The table below holds calculated values of elastic constant C11 and volume per atom for 8 crystals that contain iodine. All of them come from PBE runs in SIESTA 5.4.2.

```
crystal,C11 (GPa),volume per atom (Å³)
Cs4InTl3I8 (P-3m1),15,51.74
Cs4In3TlI8 (P-3m1),15,51.47
KTlI2 (P-3m1),19,44.39
Cs3Rb2I3Br2 (I4/mmm),24,50.32
BaI2 (fluorite),39,48.37
Li3AuI4 (I4/mmm),45,28.36
La2Ir2I (P6_3/mmc),131,29.31
Ti2PI (P-6m2),137,19.31
```

A higher elastic constant C11 tends to go with a smaller volume per atom. Cs3Rb2I3Br2 and KTlI2 go against this tendency: Cs3Rb2I3Br2 has the higher elastic constant C11 (24 GPa against 19 GPa), yet its volume per atom is larger (50.32 Å³ against 44.39 Å³).